The calculations covered 10 point defects in crystals that contain silicon. They were done in MACE 0.3.16 with MACE-MPA-0. The table records the outward shift of the neighbours and maximum shift of a host atom for each.

```
crystal     crystal structure                                             defect  mean outward shift of neighbours (Å)  max. shift of a host atom (Å)
CoNiSi4                  Pmmn                Co-on-Ni antisite, cell of 24 atoms                                   0.0                            0.0
PdPtSiGe               Pmc2_1                       Ge vacancy, cell of 31 atoms                                   0.0                            0.1
Si2GeSnO8                C2/m                Ge-on-Si antisite, cell of 36 atoms                                   0.1                            0.1
Al2SiO5                   P-1         Al vacancy (site 4 of 4), cell of 31 atoms                                   0.2                            0.2
Si3SnO8                  Immm  Sn-on-Si antisite (4-fold site), cell of 36 atoms                                   0.2                            0.2
Si2Ge                    P3m1         Si vacancy (site 8 of 8), cell of 47 atoms                                  -0.2                            0.3
SiGe                   P6_3mc         Ge vacancy (site 1 of 2), cell of 31 atoms                                  -0.3                            0.3
Si                       Cmcm         Si vacancy (site 1 of 3), cell of 35 atoms                                  -0.2                            0.4
ScInSiGeO7                 P1          O vacancy (site 3 of 7), cell of 32 atoms                                  -0.2                            0.7
SiSn                      R3m         Sn vacancy (site 2 of 5), cell of 29 atoms                                  -0.8                            2.6
```

We saw a tendency in the table. Where the maximum shift of a host atom was larger, the outward shift of the neighbours was mostly smaller. An exception appeared with the Al vacancy in Al2SiO5. Its maximum shift of a host atom of 0.2 Å exceeded the 0.0 Å of the Co-on-Ni antisite in CoNiSi4. Its outward shift of the neighbours of 0.2 Å was nonetheless larger than that of the Co-on-Ni antisite in CoNiSi4, which was 0.0 Å.